We worked through 18 crystals that contain zirconium in UPET, computing the formation energy, shear modulus and bulk modulus of each with PET-MAD-S 1.6, and the results went into the table below.

| crystal | structure | formation energy (eV/atom) | shear modulus (GPa) | bulk modulus (GPa) |
|---|---|---|---|---|
| Zr2Ti3 | Cm | 0.048 | 21.11 | 88 |
| Zr3HfRe8 | P3m1 | -0.417 | 29.99 | 152 |
| Zr2GeSn2C3 | Cmm2 | 0.339 | 34.59 | 110 |
| ZrTa5Au2 | P-4m2 | -0.077 | 53.61 | 156 |
| ZrZn3 | Cu3Au type | -0.322 | 55.29 | 103 |
| ZrHfW2C2 | P3m1 | -0.451 | 79.16 | 222 |
| Zr2SeS | Imm2 | -1.714 | 80.84 | 122 |
| Zr4Si7Ge | Cm | -0.646 | 88.30 | 114 |
| Zr3WSi4 | Pm | -0.707 | 89.42 | 158 |
| ZrHf2TiSi4 | Pm | -0.861 | 91.17 | 136 |
| ZrTiSi2 | P2_1/m | -0.866 | 93.66 | 134 |
| ZrTaSi2 | Pmn2_1 | -0.737 | 100.20 | 166 |
| ZrTaSi2 | Pmc2_1 | -0.718 | 102.52 | 169 |
| Zr3Nb5Si8 | Pm | -0.784 | 104.61 | 167 |
| ZrHfTiWSi8 | P2 | -0.406 | 104.84 | 141 |
| Zr2HfTiN4 | Pmm2 | -1.915 | 170.44 | 238 |
| Zr2HfTiN4 | Imm2 | -1.911 | 171.32 | 236 |
| ZrNb3C4 | Pmmm | -0.783 | 174.93 | 270 |

We saw shear modulus run against formation energy in the main, so that a higher formation energy usually went with a lower shear modulus. ZrHfTiWSi8 and Zr2SeS were among the cases that broke the trend. With -0.406 eV/atom, ZrHfTiWSi8 had a formation energy that was higher than the -1.714 eV/atom of Zr2SeS, and still its shear modulus of 104.84 GPa was higher than the 80.84 GPa of Zr2SeS.

Of all the crystals, Zr2GeSn2C3 had the highest formation energy, 0.339 eV/atom, and Zr2HfTiN4 (Pmm2) had the lowest formation energy, -1.915 eV/atom. The formation energy alone did not settle the shear modulus. Zr3Nb5Si8 at -0.784 eV/atom and ZrNb3C4 at -0.783 eV/atom were close in formation energy, yet their shear moduli were 104.61 GPa and 174.93 GPa. Calculations of this sort did not show which of these crystals can be made, and some of them have only ever existed on paper.